Crystals that contain oxygen: band gap and effective electron mass

For 12 crystals that contain oxygen, band gap and effective electron mass were calculated with PBE+D3 using CP2K 2026.2. The results are listed below. Geometries come from an earlier relaxation with r2SCAN.

```
crystal,band gap (eV),electron mass (mₑ)
K2TeOF4 (Cmcm),4.8,1.52
K2CO3 (C2/c),4.1,0.60
LaHO2 (P2_1/m),4.1,0.50
Si3SnO8 (P2),3.7,0.36
MgZnAl4O8 (Cm),3.4,0.36
SiGeO4 (P2_1/c),3.0,0.36
CdSi2SnO7 (C2),2.9,0.37
SnSiO4 (Pnc2),2.5,0.27
CdSiGeSnO7 (P1),2.4,0.30
CsRbO2 (Imm2),1.8,0.60
SiSn3O8 (P2),1.7,0.21
SrAl2SnO6 (I-42m),1.0,0.33
```

Values of band gap range from 1.0 eV for SrAl2SnO6 to 4.8 eV for K2TeOF4. The table shows a tendency for band gap to be larger where effective electron mass is larger. Compare CsRbO2 and Si3SnO8: CsRbO2 has the larger effective electron mass (0.60 mₑ, 0.36 mₑ), yet its band gap of 1.8 eV is smaller than that of Si3SnO8, 3.7 eV. Averaged over the 6 crystals that contain tin, band gap is 2.4 eV. Over the other crystals it is 3.5 eV.